# Computed maximum gap near the Fermi level, distance to the site's neighbours, substitution energy and change in volume per atom of point defects in crystals that contain selenium

Calculations with LDA in CP2K gave the maximum gap near the Fermi level, distance to the site's neighbours, substitution energy and change in volume per atom of 10 point defects in crystals that contain selenium, which are listed in the table.

| crystal | crystal structure | defect | max. gap near the Fermi level (eV) | mean distance to neighbours (Å) | substitution energy (eV) | change in volume (%) |
|---|---|---|---|---|---|---|
| Al2CdSe4 | I4_1/amd | Ag-doped, cell of 28 atoms | 1.28 | 2.542 | 1.393 | -0.843 |
| Se | P3_121 | Cl-doped, −2.25% biaxial strain in the (0001) plane, cell of 27 atoms | 0.20 | 2.641 | 0.145 | 0.003 |
| Sb2Te2Se | P-1 | Cl-doped, cell of 30 atoms | 0.24 | 3.081 | -0.472 | 0.420 |
| MoTeSe | P-6m2 | Br-doped, cell of 24 atoms | 0.39 | 2.634 | 0.771 | 0.583 |
| MoSeS | Pm | Sb-doped, cell of 24 atoms | 0.36 | 2.704 | 1.965 | 0.592 |
| MgSc2Se4 | I4_1/amd | Cu-doped, cell of 28 atoms | 0.56 | 2.398 | 2.418 | -2.416 |
| Cd3Te2Se | P3m1 | As-doped, cell of 36 atoms | 0.22 | 2.570 | 1.676 | -0.356 |
| Mo2Te3Se | P3m1 | As-doped, cell of 24 atoms | 0.32 | 2.552 | 0.516 | -2.508 |
| Mo2TeSe3 | P3m1 | As-doped, −1.5% biaxial strain in the (0001) plane, cell of 54 atoms | 0.42 | 2.528 | 1.301 | -0.995 |
| ZrSnSe3S | P3m1 | Cl-doped, cell of 24 atoms | 0.20 | 2.671 | -0.407 | -0.277 |

A close match in distance to the site's neighbours (2.542 Å for Ag-doped Al2CdSe4, 2.528 Å for As-doped Mo2TeSe3) did not carry over to the maximum gap near the Fermi level, which was 1.28 eV and 0.42 eV respectively. A larger distance to the site's neighbours tended to go with a smaller maximum gap near the Fermi level in this table. Sb-doped MoSeS and As-doped Cd3Te2Se did not fit this. The distance to the site's neighbours of Sb-doped MoSeS was larger (2.704 Å against 2.570 Å), but its maximum gap near the Fermi level, 0.36 eV, was larger than the 0.22 eV of As-doped Cd3Te2Se.